SCAN calculations in GPAW supply the electron affinity, minimum direct gap and ionisation energy for the 10 films with (110) faces of this table. Structural relaxation preceded these calculations and used PBE.

| crystal | crystal structure | film | electron affinity (eV) | minimum direct gap (eV) | ionisation energy (eV) |
|---|---|---|---|---|---|
| BaPbCl4(110) | – | 10 Å, Pb at the surface | 3.289 | 4.089 | 7.173 |
| LiAgF2(110) | Pmn2_1 | 8.5 Å | 4.694 | 2.062 | 6.714 |
| CdS(110) | zinc blende | 6.3 Å | 4.095 | 2.055 | 6.150 |
| BP(110) | zinc blende | 8.0 Å | 5.119 | 1.409 | 5.944 |
| Si(110) | diamond | 13.6 Å, H-capped | 3.684 | 1.201 | 4.885 |
| GaAs(110) | zinc blende | 6.1 Å | 4.714 | 1.164 | 5.234 |
| GaSb(110) | zinc blende | 8.8 Å | 4.108 | 0.888 | 4.701 |
| AlAs(110) | zinc blende | 6.1 Å | 5.074 | 0.772 | 5.594 |
| Ga5Bi2Sb3(110) | – | 11 Å, Bi at the surface | 4.016 | 0.448 | 4.309 |
| In3SbAs2(110) | – | 13 Å, Sb at the surface | 4.291 | 0.369 | 4.660 |

The largest minimum direct gap is found for BaPbCl4(110) and the smallest for In3SbAs2(110), with 4.089 eV and 0.369 eV. In most cases, a crystal with a higher ionisation energy also has a larger minimum direct gap. AlAs(110) has a higher ionisation energy than Si(110) (5.594 eV against 4.885 eV). Its minimum direct gap, at 0.772 eV, is nevertheless smaller than the 1.201 eV of Si(110). A mean minimum direct gap of 0.568 eV holds for the 3 crystals that contain antimony, and one of 1.822 eV for the others.